## Calculation record: band gaps of crystals of space group Cm

For 10 crystals of space group Cm, the band gaps were calculated with PBEsol, using ABINIT, and are listed below. The calculations do not determine the mean atomic mass, which the formula gives.

```json
[
  {"crystal": "In3CuSn", "band gap (eV)": 0.000, "mean atomic mass (u)": 105.3},
  {"crystal": "Cd3Se2S", "band gap (eV)": 0.597, "mean atomic mass (u)": 87.9},
  {"crystal": "GaInAs2", "band gap (eV)": 0.000, "mean atomic mass (u)": 83.6},
  {"crystal": "GaIn3As2P2", "band gap (eV)": 0.173, "mean atomic mass (u)": 78.2},
  {"crystal": "AlIn3AsP3", "band gap (eV)": 0.877, "mean atomic mass (u)": 67.4},
  {"crystal": "Ga7As2P3N2", "band gap (eV)": 0.439, "mean atomic mass (u)": 54.2},
  {"crystal": "Li4Nb4SO7", "band gap (eV)": 1.339, "mean atomic mass (u)": 34.0},
  {"crystal": "MgZn2O3", "band gap (eV)": 1.357, "mean atomic mass (u)": 33.8},
  {"crystal": "Al5GaP6", "band gap (eV)": 1.450, "mean atomic mass (u)": 32.5},
  {"crystal": "TaVP2O10", "band gap (eV)": 1.673, "mean atomic mass (u)": 32.4}
]
```

The 3 crystals that contain oxygen have a mean band gap of 1.456 eV, the others a mean of 0.505 eV. Ordering the crystals by mean atomic mass shows that the band gap is generally smaller where the mean atomic mass is higher. Cd3Se2S and GaIn3As2P2 depart from this tendency. The mean atomic mass of Cd3Se2S is higher (87.9 u against 78.2 u), but its band gap is larger (0.597 eV against 0.173 eV).